**Crystals that contain oxygen compared by maximum atomic spin moment, density of states near the Fermi level and degree of spin polarisation near the Fermi level**

We calculated the maximum atomic spin moment, density of states near the Fermi level and degree of spin polarisation near the Fermi level of 8 crystals that contain oxygen with r2SCAN+rVV10, running the calculations in the unnamed plane-wave code. The table gathers the results. The structures used here were relaxed beforehand with r2SCAN, another method. The mean atomic mass is listed for convenience. It is taken from the formula, not from the calculations.

| crystal | structure | max. spin moment of an atom (μB) | DOS within 0.2 eV of the Fermi level (states/eV per atom) | mean atomic mass (u) | degree of spin polarisation (%) |
|---|---|---|---|---|---|
| SrMn2BiO6 | I4mm | 2.944 | 0.11 | 50 | 100.00 |
| SrRuO3 | Imma | 1.126 | 0.24 | 47 | 99.06 |
| Sr2VO4 | I4/mmm | 0.792 | 0.28 | 41 | 96.79 |
| SrRuO3 | I4/mcm | 1.123 | 0.24 | 47 | 89.84 |
| TiRuO4 | Cmmm | 1.140 | 0.39 | 35 | 89.58 |
| SrRuO3 | cubic perovskite | 1.165 | 0.23 | 47 | 65.87 |
| Ba2FeBiO6 | Fm-3m | 2.835 | 0.09 | 64 | 56.34 |
| Sr2MnO3 | Immm | 3.216 | 0.11 | 46 | 4.49 |

For density of states near the Fermi level, the table runs from 0.09 states/eV per atom for Ba2FeBiO6 up to 0.39 states/eV per atom for TiRuO4. In this table, mean atomic mass and density of states near the Fermi level tend to pull against each other, with a higher mean atomic mass in most cases pairing with a lower density of states near the Fermi level. The trend breaks for SrRuO3 (Imma) and Sr2MnO3: SrRuO3 (Imma) has a higher mean atomic mass (47 u, against 46 u for Sr2MnO3), but the density of states near the Fermi level of SrRuO3 (Imma) is higher, at 0.24 states/eV per atom against 0.11 states/eV per atom. If we take only the crystals that contain ruthenium, there are 4 of them, and their mean density of states near the Fermi level is 0.28 states/eV per atom. The remaining ones come to 0.15 states/eV per atom.